## Crystals that contain mercury, calculated volume per atom, shear modulus and elastic constant C12

Below are volume per atom, shear modulus and elastic constant C12 of 6 crystals that contain mercury. All values come from r2SCAN calculations in VASP 6.6.1.

| crystal | volume per atom (Å³) | shear modulus (GPa) | C12 (GPa) |
|---|---|---|---|
| Cd2HgTeS2 (P3m1) | 28.65 | 14.4 | 42 |
| MgHgSn2As4 (I-4) | 28.05 | 25.2 | 44 |
| Cd3HgSeS3 (P3m1) | 26.47 | 16.0 | 51 |
| CdHgS2 (P-4m2) | 25.82 | 15.7 | 38 |
| HgS (rock salt) | 21.12 | 15.8 | 72 |
| TaHg3 (Cu3Au type) | 19.95 | 42.7 | 105 |

Cd2HgTeS2 has the largest volume per atom in the table, 28.65 Å³. The smallest volume per atom, 19.95 Å³, belongs to TaHg3. A larger volume per atom generally goes with a lower elastic constant C12 in this set.

The trend does not hold for MgHgSn2As4 and CdHgS2. With 28.05 Å³ against 25.82 Å³, the volume per atom of MgHgSn2As4 is larger, while its elastic constant C12, 44 GPa against 38 GPa, is higher. Of the crystals listed, 3 contain cadmium. Their mean volume per atom is 26.98 Å³, compared with 23.04 Å³ for the others.